## Crystals that contain silicon and their calculated minimum direct gap, effective hole mass and effective electron mass

Using PBE in GPAW, we obtain the minimum direct gap, effective hole mass and effective electron mass of 10 crystals that contain silicon. The table below lists the results. For the structures, we rely on a prior relaxation with PBEsol. The column for mean atomic mass comes from the formula alone and not from the calculations.

```
crystal           minimum direct gap (eV)  mean atomic mass (u)  hole mass (mₑ)  electron mass (mₑ)
Zn4SiGeO8 (I-4)                      2.51                  35.0            2.80                 0.3
Si3SnO8 (Immm)                       3.35                  27.6            1.35                 0.3
Si2CO6 (C2)                          6.47                  18.2            2.74                 0.5
ZnSiAs2 (I-42d)                      1.17                  60.8            0.15                 0.1
LuY3Si6N8O6 (Cm)                     3.46                  34.1            1.53                 0.6
HfSiSnO6 (P1)                        3.44                  46.8            3.84                 0.6
ZnSiN2 (P3m1)                        0.77                  30.4            0.65                 0.2
TiSiC2 (P6_3mc)                      1.01                  25.0            0.67                 0.4
ZrSi4C5 (I-4)                        2.00                  26.4            1.32                 0.9
Zn2SiSnO6 (R3)                       2.53                  37.4            2.13                 0.3
```

The effective hole mass and the minimum direct gap largely go together: a larger effective hole mass usually comes with a larger minimum direct gap. An exception is Zn4SiGeO8: its effective hole mass of 2.80 mₑ is larger than that of LuY3Si6N8O6 (1.53 mₑ), while its minimum direct gap of 2.51 eV is smaller than that of LuY3Si6N8O6 (3.46 eV). The minimum direct gap ranges from 0.77 eV for ZnSiN2 to 6.47 eV for Si2CO6.